# Films with (110) faces: electron affinity and band gap

The electron affinity and band gap below were calculated for 10 films with (110) faces with LDA, using GPAW. All crystal structures had first been relaxed with r2SCAN.

```json
[
  {"crystal": "RbNaF2(110)", "crystal structure": "P4/mmm", "film": "13.2 Å", "electron affinity (eV)": 1.3, "band gap (eV)": 4.52},
  {"crystal": "CsTlICl(110)", "crystal structure": "P4mm", "film": "13.7 Å", "electron affinity (eV)": 2.4, "band gap (eV)": 2.86},
  {"crystal": "HfO2(110)", "crystal structure": "I4_1/amd", "film": "8.4 Å", "electron affinity (eV)": 2.9, "band gap (eV)": 3.79},
  {"crystal": "Cs2PtH3F3(110)", "crystal structure": "Fmm2", "film": "12.4 Å", "electron affinity (eV)": 3.3, "band gap (eV)": 2.26},
  {"crystal": "SnPbTe2(110)", "crystal structure": "P4/mmm", "film": "6.4 Å", "electron affinity (eV)": 3.7, "band gap (eV)": 0.80},
  {"crystal": "TiCoBi(110)", "crystal structure": "half-Heusler", "film": "8.4 Å", "electron affinity (eV)": 4.2, "band gap (eV)": 0.25},
  {"crystal": "NbBiO4(110)", "crystal structure": "Cmc2_1", "film": "3.8 Å", "electron affinity (eV)": 4.4, "band gap (eV)": 2.69},
  {"crystal": "HgSe(110)", "crystal structure": "zinc blende", "film": "4.3 Å", "electron affinity (eV)": 4.5, "band gap (eV)": 1.07},
  {"crystal": "CuInS2(110)", "crystal structure": "I-42d", "film": "7.8 Å", "electron affinity (eV)": 4.7, "band gap (eV)": 0.68},
  {"crystal": "BAs(110)", "crystal structure": "zinc blende", "film": "6.8 Å", "electron affinity (eV)": 5.1, "band gap (eV)": 0.41}
]
```

Electron affinity ranges from 1.3 eV for RbNaF2(110) to 5.1 eV for BAs(110). A larger band gap tends to go with a smaller electron affinity. NbBiO4(110) and SnPbTe2(110) break the pattern. The band gap of NbBiO4(110) is larger (2.69 eV against 0.80 eV), but its electron affinity is larger (4.4 eV against 3.7 eV).